VASP calculations with PBE+U provided the volume per atom and maximum atomic spin moment of the 10 crystals that contain iron in the table. The column of mean atomic mass depends only on the formula of each crystal, not on the calculations.

<table>
<tr><th>crystal</th><th>structure</th><th>volume per atom (Å³)</th><th>max. spin moment of an atom (μB)</th><th>mean atomic mass (u)</th></tr>
<tr><td>MnFe2Ag6O6</td><td>C2/c</td><td>14.2</td><td>4.53</td><td>60.7</td></tr>
<tr><td>CsFe3F10</td><td>Pma2</td><td>14.0</td><td>4.43</td><td>35.0</td></tr>
<tr><td>NaTl2FeF6</td><td>Fm-3m</td><td>16.1</td><td>4.42</td><td>60.2</td></tr>
<tr><td>V3FeO4F4</td><td>Ama2</td><td>11.6</td><td>4.30</td><td>29.1</td></tr>
<tr><td>Li3Fe3SbO8</td><td>C2/m</td><td>10.7</td><td>4.29</td><td>29.2</td></tr>
<tr><td>Fe3Co3O8</td><td>R-3m</td><td>10.7</td><td>4.27</td><td>33.7</td></tr>
<tr><td>Na2CrFeO4</td><td>Imma</td><td>10.7</td><td>4.27</td><td>27.2</td></tr>
<tr><td>InTlFeO3</td><td>Pnma</td><td>17.7</td><td>4.24</td><td>70.5</td></tr>
<tr><td>CaFeF4</td><td>I4/mcm</td><td>13.4</td><td>3.79</td><td>28.7</td></tr>
<tr><td>La4ZnFeO8</td><td>P1</td><td>14.6</td><td>3.70</td><td>57.5</td></tr>
</table>

The volume per atom and the mean atomic mass tend to increase together across the table. CaFeF4 departs from this tendency: its volume per atom is larger than that of Fe3Co3O8 (13.4 Å³ against 10.7 Å³), yet its mean atomic mass is lower (28.7 u against 33.7 u). Although their volume per atom is almost equal, 14.2 Å³ for MnFe2Ag6O6 and 14.0 Å³ for CsFe3F10, the two differ clearly in mean atomic mass: 60.7 u against 35.0 u.